Crystals of space group R3: band gaps

In this experiment 12 crystals of space group R3 were calculated with AM05 in Quantum ESPRESSO, and their band gaps are set out below. Geometries were taken from a prior relaxation with PBEsol. The mean atomic mass is fixed by the composition and is not an outcome of the calculations.

```
crystal     band gap (eV)  mean atomic mass (u)
Na2TaNbO6           2.624                 41.58
FeRuBi2O6           0.000                 67.09
Co3RuSi4            0.000                 48.78
NaLiTa2O6           4.566                 48.78
Sc3AlO6             4.397                 25.78
Zn2SiSnO6           2.312                 37.35
Y2GaInO6            2.842                 45.83
Fe2RuBiO6           0.000                 51.77
AlGa3O6             3.279                 33.21
LiPb2BiO6           0.807                 72.63
Li2TaNbSe6          0.333                 76.16
Sc2GaInO6           3.268                 37.04
```

The mean atomic mass and the band gap broadly run against each other: crystals whose mean atomic mass is higher mostly have a smaller band gap. NaLiTa2O6 and Zn2SiSnO6 do not fit the pattern. With 48.78 u, NaLiTa2O6 has a higher mean atomic mass than Zn2SiSnO6 with 37.35 u, yet the band gap of NaLiTa2O6 (4.566 eV) is larger than that of Zn2SiSnO6 (2.312 eV). A mean band gap of 0.000 eV is found for the 3 crystals that contain ruthenium, and of 2.714 eV for the rest.